**Results for films that contain indium: ionisation energy, band gap, surface energy and electron affinity**

The following table holds the ionisation energy, band gap, surface energy and electron affinity of 9 films that contain indium. All values come from calculations with LDA in CP2K.

```json
[
  {"crystal": "GaInSbP(11-20)", "crystal structure": "P3m1", "film": "6.3 Å", "ionisation energy (eV)": 5.0, "band gap (eV)": 0.188, "surface energy (J/m²)": 0.433, "electron affinity (eV)": 4.860},
  {"crystal": "Al2In2BAs5(010)", "crystal structure": "Cm", "film": "6.0 Å", "ionisation energy (eV)": 5.1, "band gap (eV)": 0.254, "surface energy (J/m²)": 0.786, "electron affinity (eV)": 4.888},
  {"crystal": "InN(10-10)", "crystal structure": "wurtzite", "film": "9.1 Å", "ionisation energy (eV)": 5.5, "band gap (eV)": 0.345, "surface energy (J/m²)": 1.492, "electron affinity (eV)": 5.124},
  {"crystal": "AlInCu2O4(010)", "crystal structure": "C2/m", "film": "4.5 Å", "ionisation energy (eV)": 5.0, "band gap (eV)": 0.427, "surface energy (J/m²)": 1.244, "electron affinity (eV)": 4.551},
  {"crystal": "GaIn2N3(100)", "crystal structure": "Cmc2_1", "film": "10.4 Å", "ionisation energy (eV)": 5.5, "band gap (eV)": 0.572, "surface energy (J/m²)": 1.731, "electron affinity (eV)": 4.940},
  {"crystal": "In2SbAs(110)", "crystal structure": "I-42d", "film": "11.2 Å", "ionisation energy (eV)": 4.8, "band gap (eV)": 0.602, "surface energy (J/m²)": 0.583, "electron affinity (eV)": 4.191},
  {"crystal": "Ga2In3As2P3(010)", "crystal structure": "Imm2", "film": "8.1 Å", "ionisation energy (eV)": 5.1, "band gap (eV)": 0.899, "surface energy (J/m²)": 0.763, "electron affinity (eV)": 4.204},
  {"crystal": "AlInAs2(11-20)", "crystal structure": "P3m1", "film": "10.4 Å", "ionisation energy (eV)": 5.2, "band gap (eV)": 1.199, "surface energy (J/m²)": 0.650, "electron affinity (eV)": 4.043},
  {"crystal": "AlIn3As4(010)", "crystal structure": "Cm", "film": "4.2 Å", "ionisation energy (eV)": 5.3, "band gap (eV)": 1.560, "surface energy (J/m²)": 0.585, "electron affinity (eV)": 3.740}
]
```

Sorting by surface energy, we find that the electron affinity mostly rises along with it. A case that does not fit is the comparison of AlInAs2(11-20) (surface energy 0.650 J/m², electron affinity 4.043 eV) with GaInSbP(11-20) (surface energy 0.433 J/m², electron affinity 4.860 eV), where the higher surface energy is accompanied by a smaller electron affinity.